### Calculated distance to the site's neighbours and density of states near the Fermi level of point defects in crystals that contain lithium

The table below lists the distance to the site's neighbours and density of states near the Fermi level of 6 point defects in crystals that contain lithium, as they were calculated with PW91 in SIESTA.

| crystal | crystal structure | defect | mean distance to neighbours (Å) | DOS within 0.4 eV of the Fermi level (states/eV per atom) |
|---|---|---|---|---|
| Li7Pb2 | Cmmm | Sb-doped, cell of 36 atoms | 3.109 | 0.223 |
| Li | bcc | Hf-doped, cell of 54 atoms | 3.028 | 0.526 |
| BaNaLi4Si2 | Pmm2 | 12.5% Ga | 2.669 | 0.214 |
| Li2AlAg | F-43m | Pb-doped, cell of 32 atoms | 2.876 | 0.332 |
| Li3Ag5 | P3m1 | 5% Zn | 2.874 | 0.300 |
| LiCo2S2O2 | Cm | 25% P | 2.269 | 0.582 |

The values of the distance to the site's neighbours spanned the range between LiCo2S2O2 with 25% P, with 2.269 Å, and Sb-doped Li7Pb2, with 3.109 Å. The values of the distance to the site's neighbours were scattered without a clear pattern when set against the density of states near the Fermi level.